Calculated band gaps of crystals of space group C2/m

The table below lists the band gaps I have calculated so far for 9 crystals of space group C2/m, using PW91 in FLEUR. Before these calculations, the structures had been relaxed with PBEsol. The mean atomic mass in the table is not a calculated result. It follows directly from the formula of each crystal.

```
crystal  mean atomic mass (u)  band gap (eV)
ScInN2                  46.95           1.30
ScGaN2                  35.67           1.12
ScAlN2                  24.99           0.77
Sc4InN5                 36.47           0.75
Sc4AlN5                 27.68           0.22
Li2Au5                 142.68           0.00
Zr2Cu                   82.00           0.00
Ti2W3                  129.45           0.00
ZrHfCu                 111.09           0.00
```

The band gap grows steadily along ScAlN2 0.77 eV, ScGaN2 1.12 eV, ScInN2 1.30 eV, where one element is replaced by the next one down its group. I see a general tendency for a larger band gap to go with a lower mean atomic mass. The trend fails for ScInN2 and Sc4AlN5. ScInN2 leads in band gap, 1.30 eV to 0.22 eV, and yet its mean atomic mass of 46.95 u is higher than the 27.68 u of Sc4AlN5. Among the crystals that contain scandium, 5 in all, the band gap averages 0.83 eV, against 0.00 eV for the others.

The band gaps here come from PW91, which usually gives values smaller than measured ones.